Crystals of space group Pm that contain oxygen and their band gap, volume per atom and density

We have now calculated the band gap, volume per atom and density for 6 crystals of space group Pm that contain oxygen, using RPBE in SIESTA, and the results are collected in the table. The mean atomic mass is not a calculated result. It follows directly from the formula.

| crystal | band gap (eV) | mean atomic mass (u) | volume per atom (Å³) | density (g/cm³) |
|---|---|---|---|---|
| HfWO5 | 0.7 | 63.19 | 14.25 | 7.363 |
| WSnO5 | 0.8 | 54.65 | 14.24 | 6.374 |
| HfMoO5 | 0.7 | 50.63 | 14.25 | 5.902 |
| Ta2NbVO10 | 1.5 | 47.55 | 14.05 | 5.619 |
| MgZnCd2O4 | 0.7 | 47.31 | 14.79 | 5.313 |
| TiWO5 | 1.1 | 44.53 | 13.59 | 5.440 |

The density ranges from 5.313 g/cm³ for MgZnCd2O4 up to 7.363 g/cm³ for HfWO5. Where the mean atomic mass is higher, the density is usually higher too. The trend does not hold for MgZnCd2O4 compared with TiWO5. With 47.31 u against 44.53 u, MgZnCd2O4 has the higher mean atomic mass, but its density of 5.313 g/cm³ is lower than that of TiWO5, which is 5.440 g/cm³. If we take only the 3 crystals that contain tungsten, their mean density is 6.392 g/cm³, while the rest of the table averages 5.611 g/cm³.

Band gaps calculated with RPBE are usually smaller than measured ones.